# Crystals of space group P-3m1: calculated density and mean nearest-neighbour distance

Using VASP 6.6.1 at the optPBE-vdW level, I obtained the density and mean nearest-neighbour distance for 18 crystals of space group P-3m1, as tabulated below. The column of mean atomic masses reflects only the composition given by each formula, not the calculations.

\begin{tabular}{lrrr}
\hline
crystal & mean atomic mass (u) & density (g/cm³) & mean nearest-neighbour distance (Å) \\
\hline
Al3Ni2 & 39.7 & 4.72 & 2.4531 \\
Al3Cu2 & 41.6 & 4.56 & 2.4824 \\
Nb3SnS8 & 54.5 & 4.12 & 2.5079 \\
Al3Ru2 & 56.6 & 5.98 & 2.5141 \\
TiMo2Se4S2 & 68.9 & 5.51 & 2.5296 \\
Ru2SiGe & 75.7 & 9.29 & 2.5309 \\
Al3Pd2 & 58.8 & 5.96 & 2.5528 \\
NbSn3S8 & 58.8 & 4.11 & 2.5535 \\
Hf2TiSe4S2 & 87.2 & 6.01 & 2.6159 \\
Zr2TiSe4S2 & 67.8 & 4.64 & 2.6308 \\
Hf3TiSe8 & 101.3 & 6.60 & 2.6452 \\
TiSn2Se4S2 & 73.9 & 4.85 & 2.6586 \\
Sb4SeS & 99.7 & 5.72 & 2.8901 \\
ZrTi & 69.5 & 5.66 & 2.9411 \\
Sn2PbS3 & 90.1 & 5.72 & 2.9574 \\
Bi4SeS & 157.8 & 8.33 & 3.0252 \\
Sn3Te2Se & 115.1 & 6.00 & 3.1472 \\
Pb3Te2Se & 159.3 & 7.77 & 3.2182 \\
\hline
\end{tabular}

A higher mean atomic mass mostly goes along with a higher density in this set. Compare TiSn2Se4S2 and Al3Ru2. The mean atomic mass of TiSn2Se4S2 is higher (73.9 u against 56.6 u), but its density is lower (4.85 g/cm³ against 5.98 g/cm³), contrary to the tendency. The atoms of TiSn2Se4S2 occupy more room than those of Al3Ru2 (25.29 Å³ against 15.72 Å³ per atom). Because density is the mean atomic mass divided by the volume per atom, this is why TiSn2Se4S2 is less dense, in spite of its heavier atoms.